Listed below are 9 crystals of space group P2_1 that contain selenium, each with its density and transverse speed of sound as calculated with PET-OMat-S in UPET 0.3.1.

```json
[
  {"crystal": "Ru2TeSe3", "density (g/cm³)": 8.196, "transverse speed of sound (km/s)": 3.135},
  {"crystal": "Co2SbAsSe2", "density (g/cm³)": 7.615, "transverse speed of sound (km/s)": 3.092},
  {"crystal": "LiAgSe", "density (g/cm³)": 5.578, "transverse speed of sound (km/s)": 1.181},
  {"crystal": "WSeO6", "density (g/cm³)": 5.480, "transverse speed of sound (km/s)": 2.784},
  {"crystal": "AlInAg2Se4", "density (g/cm³)": 5.079, "transverse speed of sound (km/s)": 1.607},
  {"crystal": "AgBiP2Se6", "density (g/cm³)": 4.803, "transverse speed of sound (km/s)": 1.161},
  {"crystal": "NaBiP2Se6", "density (g/cm³)": 4.736, "transverse speed of sound (km/s)": 1.360},
  {"crystal": "CsBiP2Se6", "density (g/cm³)": 4.530, "transverse speed of sound (km/s)": 0.935},
  {"crystal": "RbBiP2Se6", "density (g/cm³)": 4.493, "transverse speed of sound (km/s)": 1.081}
]
```

Crystals with a higher transverse speed of sound mostly have a higher density as well. One exception is AlInAg2Se4: its transverse speed of sound is higher than that of LiAgSe (1.607 km/s against 1.181 km/s), yet its density, 5.079 g/cm³, is lower than that of LiAgSe, 5.578 g/cm³. With 8.196 g/cm³, Ru2TeSe3 has the highest density in the table, and RbBiP2Se6 has the lowest, at 4.493 g/cm³. On average, the density is 4.641 g/cm³ for the 4 crystals that contain phosphorus, against 6.390 g/cm³ for the rest.